We calculate the densities of states near the Fermi level of 9 crystals that contain nitrogen with LDA, running VASP 6.6.1, and collect the results in this table. The crystal structures come from an earlier relaxation with PBEsol. The formula alone fixes the mean atomic mass, so this column is not a calculated result.

```json
[
  {"crystal": "W2N (P-31m)", "mean atomic mass (u)": 127.2, "DOS within 0.2 eV of the Fermi level (states/eV per atom)": 0.537},
  {"crystal": "WN (WC type)", "mean atomic mass (u)": 98.9, "DOS within 0.2 eV of the Fermi level (states/eV per atom)": 0.489},
  {"crystal": "TaNbN (P4/nmm)", "mean atomic mass (u)": 96.0, "DOS within 0.2 eV of the Fermi level (states/eV per atom)": 0.541},
  {"crystal": "Hf3InN4 (Pm-3m)", "mean atomic mass (u)": 88.3, "DOS within 0.2 eV of the Fermi level (states/eV per atom)": 0.315},
  {"crystal": "HfNbN2 (P-6m2)", "mean atomic mass (u)": 74.9, "DOS within 0.2 eV of the Fermi level (states/eV per atom)": 0.336},
  {"crystal": "Hf2Ti2AlN5 (Imm2)", "mean atomic mass (u)": 55.0, "DOS within 0.2 eV of the Fermi level (states/eV per atom)": 0.304},
  {"crystal": "V4Co4N (Imm2)", "mean atomic mass (u)": 50.4, "DOS within 0.2 eV of the Fermi level (states/eV per atom)": 1.256},
  {"crystal": "RbVCuN2 (P-4m2)", "mean atomic mass (u)": 45.6, "DOS within 0.2 eV of the Fermi level (states/eV per atom)": 0.501},
  {"crystal": "TiVN2 (P4/mmm)", "mean atomic mass (u)": 31.7, "DOS within 0.2 eV of the Fermi level (states/eV per atom)": 0.636}
]
```

In these data, the mean atomic mass does not follow the density of states near the Fermi level in any clear way.